Fermi velocity and density of states near the Fermi level: results for crystals of space group Pmm2 that contain silicon

This table holds Fermi velocity and density of states near the Fermi level for 7 crystals of space group Pmm2 that contain silicon. The calculations used PBEsol as implemented in FLEUR. The column with mean atomic mass needs no calculation. The formula fixes it.

| crystal | mean Fermi velocity (×10⁵ m/s) | DOS within 0.2 eV of the Fermi level (states/eV per atom) | mean atomic mass (u) |
|---|---|---|---|
| Si2SnC | 8.416 | 0.250 | 47 |
| SnGeSiC | 8.399 | 0.264 | 58 |
| Ni2SiGe | 5.839 | 0.309 | 55 |
| Ta2SiGe | 6.913 | 0.362 | 116 |
| TaNbSi2 | 6.384 | 0.379 | 83 |
| TaVSi2 | 4.329 | 0.510 | 72 |
| TiTaSi2 | 4.944 | 0.552 | 71 |

A higher Fermi velocity tends to go with a lower density of states near the Fermi level. Not all crystals follow this. Ta2SiGe has a higher Fermi velocity than Ni2SiGe, 6.913 ×10⁵ m/s against 5.839 ×10⁵ m/s. Its density of states near the Fermi level, 0.362 states/eV per atom, is still higher than the 0.309 states/eV per atom of Ni2SiGe. Crystals that contain tantalum (4 of them) average 0.451 states/eV per atom in density of states near the Fermi level, the rest 0.274 states/eV per atom. Of all crystals here, TiTaSi2 has the highest density of states near the Fermi level (0.552 states/eV per atom) and Si2SnC the lowest density of states near the Fermi level (0.250 states/eV per atom).